The table below holds the band gaps of 12 crystals of space group Cm that contain aluminium, obtained from PBEsol calculations performed in SIESTA. Prior relaxation of the structures used PBE. The mean atomic mass requires no calculation, as the formula determines it.

| crystal | mean atomic mass (u) | band gap (eV) |
|---|---|---|
| ZnAl | 46 | 0.000 |
| Al3BAs4 | 49 | 0.378 |
| Al4W | 58 | 0.000 |
| Al3InSb2P2 | 63 | 0.804 |
| Al3BSb4 | 72 | 0.000 |
| Al3BP4 | 27 | 0.790 |
| AlGa3O6 | 33 | 2.259 |
| Sc2AlGa3N6 | 34 | 1.906 |
| AlGa4In2AuSb8 | 107 | 0.000 |
| Al4As2PN | 38 | 0.000 |
| Al3BN4 | 18 | 3.853 |
| AlBN2 | 16 | 2.830 |

In most cases, the mean atomic mass is lower where the band gap is larger. Al3InSb2P2 departs from this trend: its band gap of 0.804 eV exceeds the 0.000 eV of Al4As2PN, yet its mean atomic mass of 63 u is higher than the 38 u of Al4As2PN.

Compared with measurement, PBEsol generally yields band gaps that are too small.